## Maximum gap near the Fermi level, change in volume per atom and distance to the site's neighbours for a set of point defects in crystals that contain aluminium

The table below lists the maximum gap near the Fermi level, change in volume per atom and distance to the site's neighbours of 16 point defects in crystals that contain aluminium, all of which were calculated with PBEsol in GPAW 26.7.0.

```
crystal,crystal structure,defect,max. gap near the Fermi level (eV),change in volume (%),mean distance to neighbours (Å)
AlP,wurtzite,25% Sn,0.806,7.7,2.62
K2AlF5,P4/mmm,"Si-doped, cell of 32 atoms",6.064,5.3,1.72
Al2AsP,R3m,"Pb-doped, −1% biaxial strain in the (0001) plane, cell of 28 atoms",0.913,1.7,2.69
AlN,zinc blende,"Cd-doped, cell of 54 atoms",2.693,1.5,2.14
Ga3AlAs4,P-4m2,"8.33% Sn, +1% biaxial strain in the (001) plane",0.502,1.5,2.63
Al2O3,C2/m,5.56% F,3.121,1.4,1.94
AlInO3,Cm,16.7% Sn,1.675,0.6,2.04
AlGa2As3,Cm,"Si-doped, cell of 24 atoms",0.424,0.4,2.42
GaAlAs2,Cm,"Zn-doped, cell of 32 atoms",1.087,-0.3,2.43
Al4Ga4SbAs7,Pm,"Zn-doped, cell of 32 atoms",0.434,-0.4,2.44
AlInP2,P3m1,11.1% Zn,1.210,-0.5,2.40
Al3InAs4,Cm,16.7% Zn,1.088,-0.6,2.45
Al2GaAs3,Imm2,25% Si,0.844,-0.7,2.41
Al2CS,R3m,"N-doped, cell of 28 atoms",0.977,-1.6,1.98
AlAs,zinc blende,"Be-doped, cell of 32 atoms",1.297,-1.7,2.28
Al3Sb2As,P3m1,12.5% Ge,0.453,-1.8,2.47
```

The largest maximum gap near the Fermi level in the table belongs to Si-doped K2AlF5 (6.064 eV), and the smallest to Si-doped AlGa2As3 (0.424 eV). Looking across the table, the maximum gap near the Fermi level and the distance to the site's neighbours mostly move in opposite directions, so that a larger maximum gap near the Fermi level usually comes with a smaller distance to the site's neighbours. This tendency does not hold everywhere. Pb-doped Al2AsP has a larger maximum gap near the Fermi level than Si-doped AlGa2As3 (0.913 eV against 0.424 eV), yet its distance to the site's neighbours of 2.69 Å is larger than the 2.42 Å of Si-doped AlGa2As3. The 9 crystals that contain arsenic have a mean maximum gap near the Fermi level of 0.782 eV, against 2.364 eV for the remaining ones.